I used Quantum ESPRESSO with PBEsol to calculate the densities of states near the Fermi level of 10 crystals that contain copper, and the table lists the results. The column of mean atomic masses is derived from the formulas alone.

```json
[
  {"crystal": "CuAuPdSn (P3m1)", "DOS within 0.2 eV of the Fermi level (states/eV per atom)": 0.45, "mean atomic mass (u)": 121.4},
  {"crystal": "In2Cu (I4/mcm)", "DOS within 0.2 eV of the Fermi level (states/eV per atom)": 0.37, "mean atomic mass (u)": 97.7},
  {"crystal": "Cd4CuAs3 (P-6m2)", "DOS within 0.2 eV of the Fermi level (states/eV per atom)": 0.32, "mean atomic mass (u)": 92.2},
  {"crystal": "AlCu2Ag2 (R3m)", "DOS within 0.2 eV of the Fermi level (states/eV per atom)": 0.30, "mean atomic mass (u)": 74.0},
  {"crystal": "HfCu2Si2 (I4/mmm)", "DOS within 0.2 eV of the Fermi level (states/eV per atom)": 0.26, "mean atomic mass (u)": 72.4},
  {"crystal": "Al3Cu2Ir (Fmm2)", "DOS within 0.2 eV of the Fermi level (states/eV per atom)": 0.38, "mean atomic mass (u)": 66.7},
  {"crystal": "AlCu (P2_1/m)", "DOS within 0.2 eV of the Fermi level (states/eV per atom)": 0.20, "mean atomic mass (u)": 45.3},
  {"crystal": "KCuP (P6_3/mmc)", "DOS within 0.2 eV of the Fermi level (states/eV per atom)": 0.63, "mean atomic mass (u)": 44.5},
  {"crystal": "Al3CoCu2 (Fmm2)", "DOS within 0.2 eV of the Fermi level (states/eV per atom)": 0.49, "mean atomic mass (u)": 44.5},
  {"crystal": "Al2Cu (P2_1/m)", "DOS within 0.2 eV of the Fermi level (states/eV per atom)": 0.29, "mean atomic mass (u)": 39.2}
]
```

The density of states near the Fermi level ranges from 0.20 states/eV per atom for AlCu to 0.63 states/eV per atom for KCuP. I find no clear connection between the mean atomic mass and the density of states near the Fermi level of these crystals. The mean atomic mass does not separate AlCu and KCuP (45.3 u against 44.5 u), but the density of states near the Fermi level does, at 0.20 states/eV per atom and 0.63 states/eV per atom.